# Results for crystals of space group P-3m1, formation energies

Below are 19 crystals of space group P-3m1 with their formation energies. The values were calculated with r2SCAN, using GPAW. The mean atomic mass column comes from the formula, not from the calculations.

| crystal | mean atomic mass (u) | formation energy (eV/atom) |
|---|---|---|
| LiLaCu2P2 | 55.8 | -0.92 |
| PtGe | 133.9 | -0.18 |
| HgPt2Te3 | 162.3 | -0.43 |
| Cs3Sn2PbI9 | 132.4 | -1.25 |
| Ti4Nb2CN5 | 38.3 | -1.49 |
| Ti6AlSn | 54.1 | -0.31 |
| ZrMo3C2N2 | 53.9 | -0.28 |
| TiGe | 60.2 | 0.11 |
| Co2NiSi6 | 38.3 | -0.41 |
| NbMo2N3 | 54.5 | -0.70 |
| Ti3BeGa2 | 48.7 | -0.30 |
| In2Au9Sn | 176.8 | -0.08 |
| Hf2MoN3 | 82.5 | -1.32 |
| IrRu6 | 114.1 | -0.02 |
| Ta3WC2 | 125.1 | -0.56 |
| Lu2GaInSe6 | 100.8 | -1.05 |
| WMoN2 | 77.0 | -0.37 |
| Ti3Be2Ga | 38.6 | -0.24 |
| Ir2RuSi6 | 72.7 | -0.41 |

TiGe has the highest formation energy in the table (0.11 eV/atom). The lowest formation energy belongs to Ti4Nb2CN5 (-1.49 eV/atom). Across these crystals, the mean atomic mass says little about the formation energy.